# Calculated lattice parameter a and formation energy for crystals of space group P-6m2 that contain selenium

Here are lattice parameter a and formation energy for 15 crystals of space group P-6m2 that contain selenium. None of these are measured. They were calculated with r2SCAN+rVV10 in VASP.

| crystal | a (Å) | formation energy (eV/atom) |
|---|---|---|
| HgSnSe2 | 4.233 | -0.11 |
| HgPbSe2 | 4.295 | -0.18 |
| WTeSe | 3.412 | -0.30 |
| GaTlTeSe | 4.103 | -0.32 |
| CdPbSe2 | 4.294 | -0.39 |
| ZnSnSe2 | 3.972 | -0.44 |
| MgSnTeSe | 4.485 | -0.46 |
| ZnPbSe2 | 4.026 | -0.48 |
| TaSnSe4 | 3.595 | -0.50 |
| Mo3SnSe8 | 3.415 | -0.52 |
| Mo2Te2SeS | 3.384 | -0.54 |
| NbW2MoSe8 | 3.345 | -0.73 |
| TaWMo2Se8 | 3.347 | -0.75 |
| NbWMo2Se8 | 3.347 | -0.76 |
| WSeS | 3.230 | -0.77 |

The formation energy ranges from -0.77 eV/atom for WSeS to -0.11 eV/atom for HgSnSe2. Sort the crystals by formation energy. The lattice parameter a then mostly rises along the list. So a higher formation energy tends to go with a larger lattice parameter a. WTeSe and MgSnTeSe are one exception. The formation energy of WTeSe is higher (-0.30 eV/atom against -0.46 eV/atom). But its lattice parameter a is smaller (3.412 Å against 4.485 Å). The mean formation energy is -0.66 eV/atom for the 5 crystals that contain tungsten, and -0.39 eV/atom for the others. Not all of these crystals need to exist in practice. Calculations like these do not settle that, and some are only on paper.